This table holds calculated values of minimum direct gaps for 6 crystals of space group Pmm2. The calculations used DD-RSH-CAM and were run in the unnamed code. All crystals entered the calculations in structures previously relaxed with r2SCAN. The mean atomic mass is not a result of the calculations. It follows directly from the formula.

```json
[
  {"crystal": "Cd4SeS3", "mean atomic mass (u)": 78, "minimum direct gap (eV)": 2.302},
  {"crystal": "Zn4SeS3", "mean atomic mass (u)": 55, "minimum direct gap (eV)": 3.554},
  {"crystal": "BaTi2PbO6", "mean atomic mass (u)": 54, "minimum direct gap (eV)": 4.427},
  {"crystal": "SrTi2PbO6", "mean atomic mass (u)": 49, "minimum direct gap (eV)": 4.318},
  {"crystal": "CaTi2PbO6", "mean atomic mass (u)": 44, "minimum direct gap (eV)": 5.249},
  {"crystal": "MgTi2PbO6", "mean atomic mass (u)": 42, "minimum direct gap (eV)": 5.497}
]
```

The table shows a tendency for the minimum direct gap to drop as the mean atomic mass rises. Compare BaTi2PbO6 and SrTi2PbO6: the mean atomic mass is 54 u for BaTi2PbO6 and 49 u for SrTi2PbO6, while the minimum direct gap is 4.427 eV and 4.318 eV. Against the tendency, the minimum direct gap of BaTi2PbO6 is larger. Of all entries, MgTi2PbO6 has the largest minimum direct gap, 5.497 eV, and Cd4SeS3 the smallest, 2.302 eV.